The table below gathers 10 crystals of space group P31m and gives their electronic permittivity and formation energy, all calculated with PBEsol in Quantum ESPRESSO.

```
crystal         electronic relative permittivity  formation energy (eV/atom)
Ge5SnC6                                      8.3                       0.452
Zn3SiGe2C3S3                                 8.2                      -0.059
Zn2Be3CdTe3Se3                               7.4                      -0.501
AlIn2Si3C3N3                                 6.7                      -0.376
Y3Al2InN6                                    6.7                      -1.179
ScAl2In3N6                                   6.4                      -0.748
ScAl2B3N6                                    5.8                      -0.972
Mg3ZnCd2Se3S3                                5.6                      -0.986
Ca6As3BrCl2                                  5.2                      -1.632
Al5GaN6                                      4.8                      -1.348
```

- Of all the crystals listed, Ge5SnC6 has the highest formation energy, namely 0.452 eV/atom, and Ca6As3BrCl2 the lowest, namely -1.632 eV/atom.
- There is a general trend linking the two properties. Crystals whose electronic permittivity is higher mostly have a formation energy that is higher too.
- Y3Al2InN6 and ScAl2B3N6 go against the tendency: Y3Al2InN6 has the higher electronic permittivity of the two (6.7 against 5.8), while its formation energy is lower (-1.179 eV/atom against -0.972 eV/atom).
- Taken as a group, the 3 crystals that contain carbon reach an average formation energy of 0.006 eV/atom, whereas the rest average -1.052 eV/atom.